**Results for crystals that contain sulfur: volume per atom and formation energy**

Here we turn to 9 crystals that contain sulfur. Their volume per atom and formation energy, as listed in the table, come from calculations with r2SCAN performed in the unnamed plane-wave code. Strictly speaking, the mean atomic mass is not an outcome of the calculations but a consequence of the composition given by the formula.

| crystal | volume per atom (Å³) | mean atomic mass (u) | formation energy (eV/atom) |
|---|---|---|---|
| Li8Se3SO16 (P1) | 12.5 | 20.73 | -1.68 |
| Cu2PS4 (I-42m) | 19.4 | 40.90 | -0.35 |
| Na2Cu4S3 (C2/m) | 16.3 | 44.04 | -0.64 |
| MgCdS2 (P3m1) | 24.0 | 50.21 | -1.25 |
| ZnCd2S3 (Imm2) | 23.3 | 64.40 | -0.87 |
| NaBiS2 (P4/mmm) | 22.8 | 74.02 | -0.80 |
| Cd5TeS4 (I-4m2) | 27.2 | 81.79 | -0.75 |
| ZnPbS2 (I4/mcm) | 21.0 | 84.17 | -0.66 |
| SnSb2Te2S2 (R-3m) | 27.2 | 97.36 | -0.07 |

Averaged over the 3 crystals that contain cadmium, the volume per atom is 24.8 Å³, whereas the others average 19.9 Å³. Crystals with a larger volume per atom tend to have a higher mean atomic mass as well. A comparison of MgCdS2 with ZnPbS2 runs the other way. With 24.0 Å³ against 21.0 Å³, the volume per atom of MgCdS2 is larger, while its mean atomic mass, 50.21 u against 84.17 u, is lower.